Computed lattice parameter a, Young's modulus and transverse speed of sound of crystals of space group Fm-3m that contain oxygen

The table lists the lattice parameter a, Young's modulus and transverse speed of sound of 13 crystals of space group Fm-3m that contain oxygen, calculated with LDA in VASP 6.6.1.

```
crystal    a (Å)  Young's modulus (GPa)  transverse speed of sound (km/s)
Ba6GeSnO2  10.58                   70.4                               2.2
LiHf2BiO6   8.06                  226.1                               3.2
Ba2ZrPbO6   8.38                  212.8                               3.3
BaSrHf2O6   8.19                  282.6                               3.7
Ba2ZrSnO6   8.25                  254.4                               3.8
BaLaFe2O6   7.63                  281.2                               3.9
Ba2TiSnO6   8.05                  275.0                               4.0
Sr2ZrSnO6   8.13                  243.5                               4.0
BaSrZr2O6   8.27                  257.8                               4.2
Ba2ZrTiO6   8.10                  279.7                               4.2
SrTi2SnO6   7.73                  281.2                               4.4
BaSrTi2O6   7.82                  310.1                               4.6
SrCaTi2O6   7.67                  303.3                               5.1
```

A larger lattice parameter a tends to go with a lower Young's modulus. BaSrHf2O6 breaks the pattern relative to Ba2TiSnO6. Its lattice parameter a is larger (8.19 Å against 8.05 Å), and still its Young's modulus is higher (282.6 GPa against 275.0 GPa). Along BaSrTi2O6 7.82 Å, BaSrZr2O6 8.27 Å, BaSrHf2O6 8.19 Å, where only one element moves down its group, the lattice parameter a goes up and down.